The densities of states near the Fermi level below were calculated for 9 crystals of space group I4/mmm with r2SCAN+rVV10, using the unnamed plane-wave code. Relaxation of the structures was done earlier with PBEsol, not with the method used here. Unlike the other columns, the mean atomic mass is taken from the formula.

<table>
<tr><th>crystal</th><th>mean atomic mass (u)</th><th>DOS within 0.2 eV of the Fermi level (states/eV per atom)</th></tr>
<tr><td>Co2NiSi6</td><td>38</td><td>0.215</td></tr>
<tr><td>LaMo2B2</td><td>70</td><td>0.244</td></tr>
<tr><td>LaAu2B2</td><td>111</td><td>0.296</td></tr>
<tr><td>LaCo2B2</td><td>56</td><td>0.399</td></tr>
<tr><td>CaCo2P2</td><td>44</td><td>0.453</td></tr>
<tr><td>FeNi2</td><td>58</td><td>0.626</td></tr>
<tr><td>BaCo2As2</td><td>81</td><td>0.752</td></tr>
<tr><td>HoOs2Ge2</td><td>138</td><td>0.972</td></tr>
<tr><td>HoOs2Sn2</td><td>157</td><td>1.261</td></tr>
</table>

Crystals with a higher mean atomic mass mostly have a higher density of states near the Fermi level as well. LaMo2B2 goes against this: its mean atomic mass is higher than that of CaCo2P2 (70 u against 44 u), yet its density of states near the Fermi level is lower (0.244 states/eV per atom against 0.453 states/eV per atom).

Likewise, LaAu2B2 has a higher mean atomic mass than FeNi2 (111 u against 58 u), yet its density of states near the Fermi level is lower, at 0.296 states/eV per atom against 0.626 states/eV per atom. Mean density of states near the Fermi level: 0.313 states/eV per atom for the 3 crystals that contain lanthanum, 0.713 states/eV per atom for the others. Of all entries, HoOs2Sn2 has the highest density of states near the Fermi level (1.261 states/eV per atom) and Co2NiSi6 the lowest density of states near the Fermi level (0.215 states/eV per atom).